## Table of maximum shift of a host atom and outward shift of the neighbours for cadmium vacancies

The maximum shift of a host atom and outward shift of the neighbours of 7 cadmium vacancies are given in the table. All of them were obtained from calculations with PBEsol in VASP 6.6.1.

```
crystal,crystal structure,defect,max. shift of a host atom (Å),mean outward shift of neighbours (Å)
CsCdCl3,cubic perovskite,"Cd vacancy, cell of 39 atoms",0.16,0.159
Mg2Cd3Ag3,P-6m2,"Cd vacancy, cell of 23 atoms",0.20,-0.054
ZnCdTeSe,P3m1,"Cd vacancy, cell of 35 atoms",0.24,-0.240
CdTe,I-4m2,"Cd vacancy, +0.75% biaxial strain in the (001) plane, cell of 31 atoms",0.29,-0.287
Zn2CdHgS4,R3m,"Cd vacancy, cell of 31 atoms",0.22,-0.179
Cd2SeS,P3m1,"Cd vacancy (next to 4 S), cell of 31 atoms",0.15,-0.069
CaCd2Sb2,P-3m1,"Cd vacancy, cell of 29 atoms",0.20,-0.118
```

The Cd vacancy in CdTe has the largest maximum shift of a host atom in the table, at 0.29 Å. The smallest maximum shift of a host atom belongs to the Cd vacancy in Cd2SeS, at 0.15 Å. There is a tendency for a larger outward shift of the neighbours to go with a smaller maximum shift of a host atom. It is a tendency, not a strict rule. Compare the Cd vacancy in CsCdCl3 with the Cd vacancy in Cd2SeS: the outward shift of the neighbours is 0.159 Å for the Cd vacancy in CsCdCl3 and −0.069 Å for the Cd vacancy in Cd2SeS, so the Cd vacancy in CsCdCl3 has the larger outward shift of the neighbours. Even so, its maximum shift of a host atom of 0.16 Å is larger than the 0.15 Å of the Cd vacancy in Cd2SeS.